Comparing density, shear modulus, minimum optical phonon frequency and elastic constant C12 across crystals that contain zinc

Here we look at 9 crystals that contain zinc. Their density, shear modulus, minimum optical phonon frequency and elastic constant C12 were calculated with Stillinger-Weber, using LAMMPS, and are given in the table.

```
crystal             density (g/cm³)  shear modulus (GPa)  min. optical phonon at Γ (cm⁻¹)  C12 (GPa)
ZnCd7Te4S4 (R3m)              5.487                   25                             23.9         35
Zn2CdTe3 (P6_3mc)             5.750                   21                             24.5         38
CdZnS2 (P-4m2)                4.533                   33                            131.6         39
Zn3HgTe4 (P6_3mc)             6.356                   19                             46.4         40
ZnHgSe2 (R3m)                 6.963                   22                             56.4         47
ZnHgSe2 (P6_3mc)              6.963                   22                             31.1         47
ZnCd2HgS4 (P3m1)              5.465                   35                             51.1         49
Zn2Hg4Te3S3 (P3m1)            7.310                   18                             21.8         54
Zn2TeSe (R3m)                 5.462                   33                             76.2         62
```

Of all the crystals in the table, Zn2Hg4Te3S3 has the highest density (7.310 g/cm³) and CdZnS2 the lowest (4.533 g/cm³). Crystals with a higher density mostly have a lower shear modulus. ZnHgSe2 (R3m) and Zn2CdTe3 depart from this pattern. The density is higher for ZnHgSe2 (R3m) (6.963 g/cm³) than for Zn2CdTe3 (5.750 g/cm³), yet the shear modulus of ZnHgSe2 (R3m), at 22 GPa, is higher than the 21 GPa found for Zn2CdTe3. The density is almost the same for ZnCd7Te4S4 (5.487 g/cm³) and ZnCd2HgS4 (5.465 g/cm³), while the shear modulus differs clearly: 25 GPa against 35 GPa.